Table of calculated change in volume per atom, substitution energy and distance to the site's neighbours: point defects in crystals that contain osmium

Listed below are the change in volume per atom, substitution energy and distance to the site's neighbours of 7 point defects in crystals that contain osmium, as calculated with MACE-MPA-0 in MACE.

| crystal | crystal structure | defect | change in volume (%) | substitution energy (eV) | mean distance to neighbours (Å) |
|---|---|---|---|---|---|
| Ba2AlOsO6 | Fm-3m | La-doped, cell of 30 atoms | -1.253 | -2.131 | 2.742 |
| Ru3OsB8 | Amm2 | Mn-doped, cell of 36 atoms | -0.869 | 0.126 | 2.166 |
| ScOs2 | P6_3/mmc | Ti-doped, cell of 36 atoms | -0.526 | 0.588 | 3.066 |
| OsS2 | Pa-3 | Cl-doped, cell of 48 atoms | 0.317 | 0.975 | 2.440 |
| LiAgOs2O6 | R32 | C-doped, cell of 40 atoms | 0.801 | 2.663 | 2.104 |
| LaOs4P12 | Im-3 | Te-doped, cell of 34 atoms | 2.115 | 1.527 | 2.529 |
| OsSe2 | Pa-3 | Bi-doped, cell of 24 atoms | 2.392 | 1.704 | 2.643 |

The highest substitution energy in the table is found for C-doped LiAgOs2O6 (2.663 eV), and the lowest substitution energy for La-doped Ba2AlOsO6 (-2.131 eV). Crystals with a higher substitution energy tend to have a larger change in volume per atom as well. Counter to the trend, C-doped LiAgOs2O6 shows a change in volume per atom of 0.801 %, which is smaller than the 2.115 % found for Te-doped LaOs4P12, even though C-doped LiAgOs2O6 has the higher substitution energy (2.663 eV against 1.527 eV).

Neutral defects are assumed throughout, and atoms added or removed are taken from or given to the pure elements.